## Comparison of films that contain magnesium by minimum direct gap, ionisation energy and electron affinity

Here you will find 9 films that contain magnesium with their minimum direct gap, ionisation energy and electron affinity, each value calculated using PBE as implemented in CP2K 2026.2. The crystal structures were relaxed beforehand with r2SCAN, a different method from the one used for the values here.

| crystal | crystal structure | film | minimum direct gap (eV) | ionisation energy (eV) | electron affinity (eV) |
|---|---|---|---|---|---|
| MgSiN2(11-20) | R-3m | 7.1 Å | 1.36 | 4.280 | 2.917 |
| LiMgAs(110) | half-Heusler | 11.0 Å | 1.42 | 4.728 | 3.305 |
| MgSe(110) | zinc blende | 4.2 Å | 3.20 | 6.601 | 3.481 |
| Sr2MgWO6(100) | I4/m | 8.3 Å | 1.88 | 5.410 | 3.530 |
| CaMg2Sb2(10-11) | P-3m1 | 14.2 Å | 1.12 | 4.960 | 3.902 |
| MgCdHg3S5(100) | Imm2 | 4.1 Å | 1.61 | 5.752 | 4.137 |
| MgCd2S3(010) | Imm2 | 18.4 Å | 1.91 | 6.322 | 4.408 |
| MgCdS2(11-20) | R-3m | 7.6 Å | 0.87 | 5.282 | 4.410 |
| MgC2(001) | I4/mmm | 16.9 Å | 2.37 | 6.851 | 4.788 |

The ionisation energy spans a range from 4.280 eV for MgSiN2(11-20) up to 6.851 eV for MgC2(001), which mark the lowest and highest values in the set. As a rough rule in this set, the higher the ionisation energy, the larger the minimum direct gap, with some pairs breaking the pattern. There are exceptions, MgCdS2(11-20) among them. Its ionisation energy (5.282 eV) is higher than that of MgSiN2(11-20) (4.280 eV), while its minimum direct gap (0.87 eV) is smaller than that of MgSiN2(11-20) (1.36 eV).